Here you will find 6 crystals of space group Pm, each with its minimum direct gap and effective hole mass as calculated in VASP at the revTPSS level. All calculations start from structures that had already been relaxed with PBEsol.

| crystal | minimum direct gap (eV) | hole mass (mₑ) |
|---|---|---|
| YAlGa2N4 | 1.786 | 1.7 |
| MgZnCd2O4 | 0.509 | 0.4 |
| MgSn3O4 | 1.155 | 0.9 |
| SiGeSn2O8 | 1.689 | 1.5 |
| ScAl2GaN4 | 3.168 | 3.1 |
| Zr3HfO8 | 4.525 | 2.2 |

A larger effective hole mass tends to come with a larger minimum direct gap in this table. ScAl2GaN4 and Zr3HfO8 go against this: ScAl2GaN4 has an effective hole mass of 3.1 mₑ and Zr3HfO8 one of 2.2 mₑ, but the minimum direct gap is 3.168 eV for ScAl2GaN4 and 4.525 eV for Zr3HfO8, so that of ScAl2GaN4 is smaller. The largest effective hole mass belongs to ScAl2GaN4, and the smallest to MgZnCd2O4.